# Elemental crystals: density of states near the Fermi level and product of resistivity and mean free path

The table lists density of states near the Fermi level and product of resistivity and mean free path for 7 elemental crystals. All values were calculated with LDA in FLEUR. Prior to these calculations, all structures had been relaxed with PBEsol.

<table>
<tr><th>crystal</th><th>structure</th><th>DOS within 0.2 eV of the Fermi level (states/eV per atom)</th><th>resistivity × mean free path (×10⁻¹⁶ Ω m²)</th></tr>
<tr><td>K</td><td>bcc</td><td>0.74</td><td>21.73</td></tr>
<tr><td>Li</td><td>bcc</td><td>0.49</td><td>9.42</td></tr>
<tr><td>Au</td><td>fcc</td><td>0.29</td><td>8.35</td></tr>
<tr><td>Pb</td><td>fcc</td><td>0.49</td><td>8.04</td></tr>
<tr><td>In</td><td>fcc</td><td>0.45</td><td>6.88</td></tr>
<tr><td>Cu</td><td>fcc</td><td>0.30</td><td>6.52</td></tr>
<tr><td>Re</td><td>bcc</td><td>1.01</td><td>3.49</td></tr>
</table>

Of all entries, K has the largest product of resistivity and mean free path (21.73 ×10⁻¹⁶ Ω m²) and Re the smallest (3.49 ×10⁻¹⁶ Ω m²). In this table, the density of states near the Fermi level does not follow the product of resistivity and mean free path in any clear way.